## Computed transverse speed of sound and volume per atom across crystals that contain silver

For 9 crystals that contain silver, transverse speed of sound and volume per atom were calculated with UPET at the PET-OMAD-S+D3(BJ) level, and the results are collected below. The column of mean atomic masses follows from each formula and needs no calculation.

| crystal | structure | transverse speed of sound (km/s) | volume per atom (Å³) | mean atomic mass (u) |
|---|---|---|---|---|
| CaMgAlAgS4 | I-4 | 1.82 | 22.5 | 41 |
| InAgW2O8 | P2 | 2.32 | 12.1 | 60 |
| CsRbAgSbCl6 | F-43m | 1.72 | 28.2 | 66 |
| GaAg2BTeSe3 | P1 | 1.82 | 21.5 | 83 |
| GaAg2BTe4 | I-4 | 1.68 | 25.8 | 101 |
| Mg2AlAgS4 | I-42m | 2.48 | 21.0 | 39 |
| AlAgSi2N4 | I-4 | 4.36 | 10.3 | 31 |
| InCd2AgSe4 | I-42m | 1.51 | 26.8 | 95 |
| BaAg2S2 | P-3m1 | 1.71 | 21.9 | 83 |

The highest transverse speed of sound in the table belongs to AlAgSi2N4, at 4.36 km/s, and the lowest to InCd2AgSe4, at 1.51 km/s. With some exceptions, the crystals whose mean atomic mass is higher show a lower transverse speed of sound. For GaAg2BTeSe3 and CsRbAgSbCl6, things go the other way: GaAg2BTeSe3 leads in mean atomic mass with 83 u against 66 u, but its transverse speed of sound is higher, at 1.82 km/s compared with 1.72 km/s. Averaged over the 3 crystals that contain aluminium, the transverse speed of sound is 2.89 km/s, compared with 1.79 km/s for all others.